Computed mean nearest-neighbour distance and band gap for crystals of three elements

What follows are the calculated mean nearest-neighbour distance and band gap of 6 crystals of three elements. The method was SCAN, and the program was VASP. No calculation was needed for the mean atomic mass. The chemical formula fixes it.

| crystal | structure | mean nearest-neighbour distance (Å) | band gap (eV) | mean atomic mass (u) |
|---|---|---|---|---|
| Sn3PbTe4 | Pm-3m | 3.186 | 0.0 | 134.22 |
| SrGa2Ag3 | P6/mmm | 2.811 | 0.0 | 91.78 |
| SrPbO2 | P4/mmm | 2.579 | 0.4 | 81.70 |
| SiGe2Sn | P-4m2 | 2.485 | 0.2 | 73.01 |
| ZrRu3C | Pm-3m | 2.196 | 0.0 | 81.29 |
| Si3SnO8 | Immm | 1.797 | 4.5 | 27.58 |

Look down the table, and a pattern appears. A higher mean atomic mass generally goes with a smaller band gap. SrPbO2 and SiGe2Sn break the pattern. The mean atomic mass of SrPbO2, 81.70 u, is higher than the 73.01 u of SiGe2Sn. Even so, its band gap is larger: 0.4 eV against 0.2 eV.